### Calculated band gaps for crystals that contain sulfur

For 7 crystals that contain sulfur, the band gaps were computed at the AM05 level with SIESTA 5.4.2. The values are given in the table. The crystal structures had been relaxed with HSE06 before these calculations. Unlike the other columns, the mean atomic mass was derived from the formula rather than calculated.

```
crystal,structure,mean atomic mass (u),band gap (eV)
In2S3,R-3c,65,0.409
ScInS2,P6_3/mmc,56,0.439
GaCdCuS3,Cc,57,0.514
Sr4Cu4Se2SOF4,I4mm,55,0.749
Sr2Cu2SeSF2,P4mm,56,1.405
ZnAg2SiS4,I-4,55,1.768
MgZn3Cd2S6,P31m,53,1.957
```

The largest band gap in the table was found for MgZn3Cd2S6, at 1.957 eV, and the smallest for In2S3, at 0.409 eV. The mean atomic mass tended to fall as the band gap rose. Against this tendency, the band gap of GaCdCuS3 (0.514 eV) exceeded that of ScInS2 (0.439 eV), while the mean atomic mass of GaCdCuS3, at 57 u, was higher than that of ScInS2, at 56 u.